Calculated surface energy and mean nearest-neighbour distance of films that contain tin

For 16 films that contain tin, the table gives the surface energy and mean nearest-neighbour distance obtained from PET-OMAD-S calculations in UPET 0.3.1.

```
crystal,crystal structure,film,surface energy (J/m²),mean nearest-neighbour distance (Å)
Sn3Te2Se(10-10),P-3m1,15.1 Å,0.404,2.925
SnSe(110),rock salt,18.9 Å,0.398,2.872
SnPbTeSe(11-20),R3m,8.7 Å,0.297,2.839
Ge3SnTe4(010),Cm,8.4 Å,0.305,2.803
AuPdSn8(010),C222,17.4 Å,0.397,2.775
Cu2AgSn(100),Pmn2_1,8.9 Å,0.912,2.642
IrSn4(110),Ccce,5.6 Å,0.600,2.642
ZnPtSn2(10-10),P-3m1,7.6 Å,0.824,2.619
PbSnS2(010),Amm2,10.2 Å,0.473,2.591
SnSeS(110),Imma,10.6 Å,0.330,2.567
SnGeSiC(11-20),P3m1,7.5 Å,1.002,2.047
Si4Ge3SnC2(010),Cm,7.3 Å,1.189,2.037
Si5SnC2(010),Cm,7.1 Å,1.227,2.006
SnO2(001),rutile,6.4 Å,1.829,1.988
HfSnO4(001),P2_1/c,5.3 Å,1.379,1.967
Si3SnC4(11-20),P3m1,8.0 Å,2.093,1.869
```

- Taken over the whole table, a smaller mean nearest-neighbour distance is mostly found together with a higher surface energy.
- The tendency does not hold for Cu2AgSn(100) and SnSeS(110). Of the two, Cu2AgSn(100) has the higher surface energy (0.912 J/m² against 0.330 J/m²), while its mean nearest-neighbour distance is larger: 2.642 Å against 2.567 Å.
- At 2.925 Å, the mean nearest-neighbour distance of Sn3Te2Se(10-10) is the largest in the set. That of Si3SnC4(11-20), 1.869 Å, is the smallest.